# Crystals of three elements and their shear modulus, elastic constant C12, maximum zone-centre phonon frequency without LO shift and Poisson's ratio

For 9 crystals of three elements we calculated the shear modulus, elastic constant C12, maximum zone-centre phonon frequency without LO shift and Poisson's ratio with SevenNet-l3i5 in SevenNet 0.13.0, and the table collects those values.

```
crystal           structure  shear modulus (GPa)  C12 (GPa)  max. phonon at Γ, no LO shift (cm⁻¹)  Poisson's ratio
La2HC                  R-3m                 26.1       37.3                                 485.6             0.29
CdGe2Te3              P-3m1                 18.8       28.7                                 152.7             0.32
KSnF3      cubic perovskite                 15.0       20.9                                 154.0             0.34
MoTeBr                F-43m                 15.6       32.9                                 302.9             0.34
GaAlSb2              P4/mmm                 20.6       61.5                                 172.2             0.35
Zr3SiC4               P-43m                 37.8      123.1                                 734.2             0.38
Mn3Ni3Ge2              R-3m                 36.2      115.2                                 274.7             0.39
AlCuRu2               I-4m2                 33.5      203.5                                 289.6             0.42
AlInAu         half-Heusler                  9.8       75.3                                 147.9             0.44
```

The shear modulus spans from 9.8 GPa for AlInAu up to 37.8 GPa for Zr3SiC4. If you sort by maximum zone-centre phonon frequency without LO shift, you'll see that the shear modulus mostly goes up along with it, so a higher maximum zone-centre phonon frequency without LO shift tends to come with a higher shear modulus. Against the trend, La2HC has a higher maximum zone-centre phonon frequency without LO shift than Mn3Ni3Ge2, 485.6 cm⁻¹ against 274.7 cm⁻¹, and a shear modulus that is lower, 26.1 GPa against 36.2 GPa.